## Crystals of four elements: minimum direct gaps

For 6 crystals of four elements I ran WC calculations in PySCF to get the minimum direct gaps. The values are in the table. Geometries: relaxed earlier with HSE06, then kept fixed for these calculations. The mean atomic mass is not a result of the calculations. It follows from the formula.

| crystal | structure | minimum direct gap (eV) | mean atomic mass (u) |
|---|---|---|---|
| Li6PBrO5 | F-43m | 5.3 | 17.89 |
| Ba2HfTiO6 | P4/mmm | 2.0 | 59.70 |
| Sr2HfTiO6 | P4/mmm | 2.2 | 49.76 |
| YSc2InN4 | P4mm | 0.3 | 43.71 |
| Li6PIO5 | F-43m | 5.3 | 21.50 |
| Ca2HfTiO6 | P4/mmm | 2.2 | 40.25 |

The mean atomic mass and the minimum direct gap tend to move in opposite directions in this table, although a few rows break the pattern. I note Ba2HfTiO6 as an exception. Against YSc2InN4, it has the higher mean atomic mass (59.70 u against 43.71 u), while its minimum direct gap is larger (2.0 eV against 0.3 eV).